**Computed values for crystals of two elements: density of states near the Fermi level, c-axis phonon-limited resistivity at 300 K and electron mean free path at 300 K**

This table collects the calculated density of states near the Fermi level, c-axis phonon-limited resistivity at 300 K and electron mean free path at 300 K of 9 crystals of two elements. All values come from PBEsol calculations carried out in the unnamed plane-wave code.

\begin{tabular}{lrrrr}
\hline
crystal & structure & DOS within 0.2 eV of the Fermi level (states/eV per atom) & c-axis phonon-limited resistivity at 300 K (μΩ cm) & electron mean free path at 300 K (nm) \\
\hline
Al2Ru & P4/mmm & 0.4 & 12.72 & 14 \\
W3Mo & P4\_2/mmc & 0.4 & 14.80 & 10 \\
InPd3 & I4/mmm & 0.4 & 3.78 & 25 \\
ZnNi & P4/mmm & 0.3 & 2.46 & 28 \\
Au3Pd & I4/mmm & 0.3 & 1.96 & 50 \\
CuPd2 & I4/mmm & 1.2 & 6.67 & 17 \\
In3Pt2 & P-3m1 & 0.2 & 15.14 & 19 \\
Rh3Mo & P6\_3/mmc & 0.8 & 17.35 & 7 \\
TaNb2 & I4/mmm & 1.4 & 20.26 & 3 \\
\hline
\end{tabular}

Where the electron mean free path at 300 K is longer, the density of states near the Fermi level is generally lower. CuPd2 is an exception: its electron mean free path at 300 K is longer than that of W3Mo (17 nm against 10 nm), yet its density of states near the Fermi level is higher (1.2 states/eV per atom against 0.4 states/eV per atom). The density of states near the Fermi level ranges from 0.2 states/eV per atom for In3Pt2 to 1.4 states/eV per atom for TaNb2.